### Young's modulus and effective hole mass computed for a set of crystals that contain tellurium

This table collects calculated Young's modulus and effective hole mass for 11 crystals that contain tellurium, obtained with r2SCAN+D3(BJ) in GPAW 26.7.0.

```
crystal     structure  Young's modulus (GPa)  hole mass (mₑ)
In2TeSe          P3m1                  36.51             0.2
Ga2TeSe        P6_3mc                  44.69             0.3
Ga4Te3Se           Pm                  42.69             0.3
Ga2TeSe            Pm                  43.72             0.3
Ga4TeSe3           Pm                  45.58             0.3
AlInTe2         P-6m2                  35.92             0.3
GeBiTe3         P-31m                  32.73             0.4
Al2TeSe        P6_3mc                  41.74             0.4
SiGeBi2Te6       P31m                  32.51             0.6
SiBiTe3         P-31m                  32.18             0.6
KNaTe          P4/nmm                  27.08             0.8
```

Of all entries, Ga4TeSe3 has the highest Young's modulus (45.58 GPa) and KNaTe the lowest Young's modulus (27.08 GPa). In general, the effective hole mass is smaller where the Young's modulus is higher. Ga2TeSe (P6_3mc) and In2TeSe are one exception to this tendency: Ga2TeSe (P6_3mc) has the higher Young's modulus (44.69 GPa against 36.51 GPa), yet its effective hole mass is larger (0.3 mₑ against 0.2 mₑ). Al2TeSe and AlInTe2 also depart from the tendency. Although Al2TeSe has the higher Young's modulus of the two (41.74 GPa against 35.92 GPa), its effective hole mass of 0.4 mₑ is larger than the 0.3 mₑ found for AlInTe2.